### Density, shear modulus, effective hole mass and minimum direct gap of crystals that contain mercury

The density, shear modulus, effective hole mass and minimum direct gap given here for 8 crystals that contain mercury are results of PBEsol calculations carried out with VASP.

| crystal | structure | density (g/cm³) | shear modulus (GPa) | hole mass (mₑ) | minimum direct gap (eV) |
|---|---|---|---|---|---|
| Zn2HgSe3 | Imm2 | 6.454 | 22.95 | 0.087 | 0.30 |
| In2HgTe4 | I-4 | 6.476 | 14.32 | 0.114 | 0.47 |
| Mg3HgTe2S2 | P3m1 | 4.399 | 13.81 | 0.227 | 0.50 |
| Mg3HgTe3S | Pmm2 | 4.626 | 12.75 | 0.317 | 1.07 |
| ZrHgS3 | R-3c | 5.816 | 26.73 | 0.427 | 1.00 |
| Mg3Hg2S5 | I-4m2 | 4.449 | 16.99 | 0.495 | 0.99 |
| Be2HgS3 | P3m1 | 5.001 | 38.25 | 0.527 | 1.11 |
| Cs2HgS | Heusler | 5.837 | 8.48 | 0.992 | 1.87 |

No systematic connection between the minimum direct gap and the shear modulus can be made out from the values listed. The shear modulus ranges from 8.48 GPa for Cs2HgS to 38.25 GPa for Be2HgS3. A mean shear modulus of 13.63 GPa is found for the 3 crystals that contain tellurium, compared with 22.68 GPa for the rest.